## Computed elastic constant C44, mean nearest-neighbour distance and formation energy of crystals that contain tin

We calculated the elastic constant C44, mean nearest-neighbour distance and formation energy of 12 crystals that contain tin. The method was SevenNet-l3i5+D3(BJ), and the program was SevenNet. The results fill the table below.

| crystal | structure | C44 (GPa) | mean nearest-neighbour distance (Å) | formation energy (eV/atom) |
|---|---|---|---|---|
| TiSnSe4 | P3m1 | 6.70 | 2.64 | -0.71 |
| TiSnSe2S2 | P3m1 | 8.17 | 2.55 | -0.82 |
| Ba2SnPbF8 | P4mm | 8.89 | 2.37 | -3.17 |
| HfSn3Se6S2 | P3m1 | 9.75 | 2.67 | -0.67 |
| MgSn2PbO4 | I4mm | 10.45 | 2.10 | -1.53 |
| Pt2SnS6 | P-31m | 10.89 | 2.43 | -0.47 |
| ZnSnO2 | I4mm | 11.07 | 2.09 | -1.26 |
| Cu2GeSnO6 | R3 | 34.67 | 1.96 | -1.14 |
| MgCdSn2O6 | R3 | 47.64 | 2.08 | -1.84 |
| ZnAl2SnO6 | P-3m1 | 47.84 | 1.90 | -2.17 |
| TiSnPb2O6 | P4/mmm | 79.30 | 2.14 | -1.90 |
| Zn2SiSnO6 | R3 | 94.30 | 1.88 | -1.87 |

- In most cases, the crystal with the higher elastic constant C44 has the smaller mean nearest-neighbour distance.
- Not every crystal fits. TiSnPb2O6 has a higher elastic constant C44 than Cu2GeSnO6, 79.30 GPa against 34.67 GPa. Yet its mean nearest-neighbour distance is larger, 2.14 Å against 1.96 Å.
- Group the crystals by whether they contain oxygen. The 7 that do have a mean elastic constant C44 of 46.47 GPa. The others have 8.88 GPa.
- Zn2SiSnO6 has the highest elastic constant C44 in the table, at 94.30 GPa. TiSnSe4 has the lowest, at 6.70 GPa.